The table below gives calculated band gaps for 16 crystals that contain zinc, obtained with revPBE as implemented in GPAW 26.7.0. Geometry relaxation was done separately with r2SCAN, and the resulting structures were used as they stood. The mean atomic mass is not a calculated result. It follows directly from the chemical formula.

```
crystal             mean atomic mass (u)  band gap (eV)
Zn2Hg3Te4Se (Imm2)                132.19            0.0
Zn3SnTe4 (P4/mmm)                 103.16            0.0
Zn3HgTe2Se2 (Cm)                  101.23            0.4
Zn3HgTe3Se (Cm)                   107.31            0.4
Zn3HgTeSe3 (Cm)                    95.16            0.5
Zn3HgSe4 (Cm)                      89.08            0.6
Zn3HgTe4 (Cm)                     113.39            0.7
ZnCdSe2 (P-4m2)                    83.93            0.9
Zn4Cd2SnPbTe8 (Pm)                114.57            0.9
K4ZnAsP (R3m)                      46.81            1.0
MgZnCd2Se4 (Imm2)                  78.80            1.2
MgZnCd2Se4 (Amm2)                  78.80            1.2
CdZnS2 (P3m1)                      60.48            1.3
Mg2ZnCd3Te6 (C222)                101.40            1.4
ZnCd2S3 (C2)                       64.40            1.5
MgZn5Se3S3 (P3m1)                  57.02            1.7
```

Averaged over the 3 entries that contain sulfur, the band gap is 1.5 eV, compared with 0.7 eV for the rest. Sorting the table by band gap shows that the mean atomic mass is mostly lower where the band gap is larger, though not in every case. Zn4Cd2SnPbTe8 and Zn3HgTe2Se2 go against this tendency. The band gap of Zn4Cd2SnPbTe8 is larger (0.9 eV compared with 0.4 eV), but its mean atomic mass, at 114.57 u, is higher than the 101.23 u of Zn3HgTe2Se2.